Listed are 15 sheets that contain selenium with their ionisation energy and minimum direct gap, each calculated with rSCAN in GPAW 26.7.0. The geometries come from an earlier relaxation with PBE+D3(BJ).

| crystal | form | ionisation energy (eV) | minimum direct gap (eV) |
|---|---|---|---|
| Sb2Te2Se | 2 layers | 4.859 | 0.532 |
| WSe2 | 2 layers | 5.176 | 1.730 |
| MoTeSe | single layer | 5.183 | 1.460 |
| MoSe2 | 4 layers | 5.184 | 1.552 |
| BiSbTeSe2 | 2 layers | 5.478 | 0.750 |
| Cu2WSe2S2 | 2 layers | 5.684 | 1.640 |
| Bi2Se3 | 2 layers | 5.801 | 0.726 |
| PtSnSe4 | single layer | 5.810 | 1.454 |
| ZrTeSe | 3 layers | 5.835 | 0.820 |
| ZrHfSe4 | 2 layers | 5.842 | 0.614 |
| MoSeS | 2 layers | 6.060 | 1.691 |
| ZrSeS | 4 layers | 6.096 | 1.457 |
| ZrHf3Se4S4 | single layer | 6.134 | 0.998 |
| InSe | single layer | 6.342 | 2.068 |
| HfSe2 | turned 180°, Se over a hollow | 6.411 | 1.202 |

The values of ionisation energy and minimum direct gap in the table appear unrelated. For the 4 crystals that contain tellurium, the minimum direct gap averages 0.890 eV. The remaining crystals average 1.376 eV.